### Crystals of space group P3m1: computed elastic constant C44, mean nearest-neighbour distance and elastic constant C12

Below you will find elastic constant C44, mean nearest-neighbour distance and elastic constant C12 of 14 crystals of space group P3m1. The numbers come from LDA calculations run in CP2K 2026.2. The mean atomic mass in the table is not a calculated result. It follows directly from the formula.

| crystal | C44 (GPa) | mean nearest-neighbour distance (Å) | mean atomic mass (u) | C12 (GPa) |
|---|---|---|---|---|
| Ca2AsCl | 3 | 2.79 | 48 | 23.1 |
| NaInI4 | 10 | 3.05 | 108 | 23.6 |
| AgSbI4 | 9 | 3.02 | 123 | 29.5 |
| Ti2SeS3 | 21 | 2.40 | 45 | 33.0 |
| SiGe2Pb | 32 | 2.46 | 95 | 38.5 |
| Si3Ge2Sn | 48 | 2.40 | 58 | 41.1 |
| GaIn2AsP2 | 32 | 2.45 | 73 | 46.0 |
| Mg2HgSeS2 | 14 | 2.48 | 65 | 46.9 |
| ZnSnAsP | 23 | 2.43 | 72 | 49.5 |
| ZnPbAsP | 18 | 2.45 | 95 | 55.0 |
| Pb2SeS | 14 | 2.87 | 131 | 63.0 |
| B2PN | 178 | 1.68 | 17 | 88.5 |
| Al2GaNi2 | 88 | 2.38 | 48 | 104.8 |
| MgSiN2 | 64 | 1.77 | 20 | 111.3 |

- B2PN comes out on top for elastic constant C44 with 178 GPa, while Ca2AsCl sits at the bottom with 3 GPa.
- In most cases a higher elastic constant C44 goes along with a smaller mean nearest-neighbour distance.
- The trend breaks for SiGe2Pb and Ti2SeS3. With 32 GPa against 21 GPa, the elastic constant C44 of SiGe2Pb is higher, while its mean nearest-neighbour distance of 2.46 Å is larger than the 2.40 Å of Ti2SeS3.